This table collects 17 boron-doped crystals that contain germanium. Their change in volume per atom and distance to the site's neighbours were calculated with SevenNet 0.13.0 at the SevenNet-0 level.

<table>
<tr><th>crystal</th><th>crystal structure</th><th>defect</th><th>change in volume (%)</th><th>mean distance to neighbours (Å)</th></tr>
<tr><td>Ge2Sn</td><td>P-3m1</td><td>B-doped, cell of 24 atoms</td><td>-4.33</td><td>2.1629</td></tr>
<tr><td>In2Ge2O7</td><td>C2/m</td><td>B-doped, cell of 33 atoms</td><td>-4.28</td><td>1.5187</td></tr>
<tr><td>GeSn</td><td>zinc blende</td><td>B-doped, cell of 32 atoms</td><td>-4.27</td><td>2.1542</td></tr>
<tr><td>Si3GeO8</td><td>C2</td><td>B-doped, cell of 24 atoms</td><td>-4.12</td><td>1.4554</td></tr>
<tr><td>Ge</td><td>diamond</td><td>B-doped, cell of 32 atoms</td><td>-3.69</td><td>2.1256</td></tr>
<tr><td>SiGeSn2</td><td>P-4m2</td><td>B-doped, cell of 32 atoms</td><td>-2.81</td><td>2.2905</td></tr>
<tr><td>Si2GeN4</td><td>P2_1/m</td><td>B-doped, cell of 28 atoms</td><td>-2.53</td><td>1.6207</td></tr>
<tr><td>Si11Ge3</td><td>Cm</td><td>B-doped, cell of 28 atoms</td><td>-2.47</td><td>2.1385</td></tr>
<tr><td>Si6GeSn</td><td>P-42m</td><td>B-doped, cell of 32 atoms</td><td>-2.46</td><td>2.1233</td></tr>
<tr><td>Si3Ge5</td><td>P3m1</td><td>B-doped, cell of 32 atoms</td><td>-2.44</td><td>2.1790</td></tr>
<tr><td>Si5Ge</td><td>I-4m2</td><td>B-doped, cell of 30 atoms</td><td>-2.38</td><td>2.1555</td></tr>
<tr><td>SiGe</td><td>P-6m2</td><td>B-doped, cell of 32 atoms</td><td>-2.35</td><td>2.1495</td></tr>
<tr><td>Ge2SiN4</td><td>I-42d</td><td>B-doped, cell of 28 atoms</td><td>-2.32</td><td>1.5934</td></tr>
<tr><td>Si5Ge3</td><td>R3m</td><td>B-doped, cell of 32 atoms</td><td>-2.29</td><td>2.1392</td></tr>
<tr><td>Si9Ge</td><td>Imm2</td><td>B-doped, cell of 30 atoms</td><td>-2.26</td><td>2.1389</td></tr>
<tr><td>Si7Ge</td><td>P-43m</td><td>B-doped, cell of 64 atoms</td><td>-1.20</td><td>2.1419</td></tr>
<tr><td>Si3GeSn2C4</td><td>R3m</td><td>B-doped, cell of 30 atoms</td><td>0.84</td><td>2.1286</td></tr>
</table>

If you compare distance to the site's neighbours with change in volume per atom row by row, no consistent trend shows up. Although B-doped SiGe and B-doped Si3GeSn2C4 match closely in distance to the site's neighbours, at 2.1495 Å and 2.1286 Å, they differ clearly in change in volume per atom, at -2.35 % and 0.84 %. Of all entries, B-doped Ge2Sn has the smallest change in volume per atom and B-doped Si3GeSn2C4 the largest, at -4.33 % and 0.84 % respectively.